**A survey of volume per atom, net spin moment per atom and formation energy in crystals of four elements**

Here we compare 6 crystals of four elements in terms of their volume per atom, net spin moment per atom and formation energy. The values were computed with PBE+U, using VASP. Only the mean atomic mass is not a calculated quantity here. It is determined by the chemical formula.

```
crystal     structure  volume per atom (Å³)  net moment per atom (μB)  mean atomic mass (u)  formation energy (eV/atom)
Cs3NaFe2F8         C2                  19.2                      0.57                  49.0                      −2.793
CsRb2CoF6         P-1                  20.5                      0.40                  47.7                      −2.737
Ba2Sc2CoO6       Fmmm                  16.1                      0.27                  47.2                      −3.087
V8ZnCo3O16         C2                  11.2                      0.11                  32.3                      −2.262
VCuSiO4          Cmcm                  10.6                      0.00                  29.5                      −2.333
MnAgBO3          C2/c                  12.2                      0.00                  36.9                      −1.932
```

The net spin moment per atom and the mean atomic mass broadly go together: where the net spin moment per atom is larger, the mean atomic mass is usually higher as well. The tendency breaks down for V8ZnCo3O16 and MnAgBO3: V8ZnCo3O16 has the larger net spin moment per atom of the two (0.11 μB against 0.00 μB), yet its mean atomic mass (32.3 u) is lower than that of MnAgBO3 (36.9 u).